Table: maximum atomic spin moment and density of states near the Fermi level for elemental crystals

The table below gives the maximum atomic spin moment and density of states near the Fermi level of 6 elemental crystals, all calculated with PBEsol in Elk 10.4.9.

```
crystal  structure  max. spin moment of an atom (μB)  DOS within 0.2 eV of the Fermi level (states/eV per atom)
Fe             bcc                             2.125                                                        0.9
Co             fcc                             1.663                                                        1.1
Ni             bcc                             0.519                                                        1.9
Ir             bcc                             0.341                                                        2.0
Tm             hcp                             1.218                                                        8.8
Sm             hcp                             5.814                                                        8.9
```

Across these crystals, the maximum atomic spin moment says little about the density of states near the Fermi level. For the 3 crystals that have the bcc structure, the maximum atomic spin moment averages 0.995 μB. The remaining crystals average 2.898 μB. Of the crystals in the table, Sm has the largest maximum atomic spin moment, 5.814 μB, and Ir the smallest maximum atomic spin moment, 0.341 μB.